## Computed minimum direct gap and ionisation energy of selected films that contain aluminium

The following table summarises the minimum direct gap and ionisation energy of 10 films that contain aluminium, each calculated with MS2 as implemented in VASP. The geometries entering these calculations come from a prior relaxation with r2SCAN.

| crystal | crystal structure | film | minimum direct gap (eV) | ionisation energy (eV) |
|---|---|---|---|---|
| Al2O3(100) | C2/m | 5.8 Å | 4.81 | 7.12 |
| KAlMo2O8(10-10) | P-3m1 | 9.7 Å | 0.80 | 6.60 |
| Al4AsP3(010) | Cm | 9.8 Å | 1.45 | 5.88 |
| AlInAs2(11-20) | P3m1 | 10.4 Å | 1.53 | 5.30 |
| Al4Sb2AsP(010) | Cm | 10.4 Å | 1.06 | 5.21 |
| AlBPN(11-20) | P3m1 | 9.5 Å | 1.99 | 5.20 |
| Al2InBP4(11-20) | P3m1 | 9.4 Å | 1.31 | 5.17 |
| Al3Ga2Sb5(11-20) | R3m | 8.7 Å | 1.34 | 4.95 |
| AlIn2SbAs2(010) | Imm2 | 8.6 Å | 0.95 | 4.78 |
| AlN(10-10) | P6_3/mmc | 11.4 Å | 2.15 | 4.72 |

No clear trend links the ionisation energy to the minimum direct gap in this table. The minimum direct gap ranges from 0.80 eV for KAlMo2O8(10-10) to 4.81 eV for Al2O3(100).